Listing of bulk modulus, band gap and volume per atom for crystals that contain calcium

All values below come from PBEsol calculations in Quantum ESPRESSO 7.5 and give the bulk modulus, band gap and volume per atom of 11 crystals that contain calcium.

```
crystal    structure  bulk modulus (GPa)  band gap (eV)  volume per atom (Å³)
SrCa2P2        P-3m1               43.64          1.536                27.671
SrCa2As2       P-3m1               39.54          1.433                29.664
Ca4SbAsO        I4mm               53.72          1.041                23.638
CaMgAsBr        Pmm2               22.22          0.998                31.630
CaZn3O4        Pm-3m              160.76          0.729                10.678
CaPbS2        P4/mmm               61.07          0.508                24.149
CaCuS2        P4/mmm               70.28          0.000                19.171
CaLa          P4/mmm               24.15          0.000                37.057
Ca3Tl2Cd       P-3m1               37.40          0.000                27.380
Ca3PbO         Pm-3m               57.24          0.000                22.101
Sr3Ca     Cu3Au type               13.44          0.000                48.910
```

Splitting the table gives a mean band gap of 1.157 eV for the 3 crystals that contain arsenic and 0.347 eV for the rest. No clear trend links band gap to bulk modulus in this table.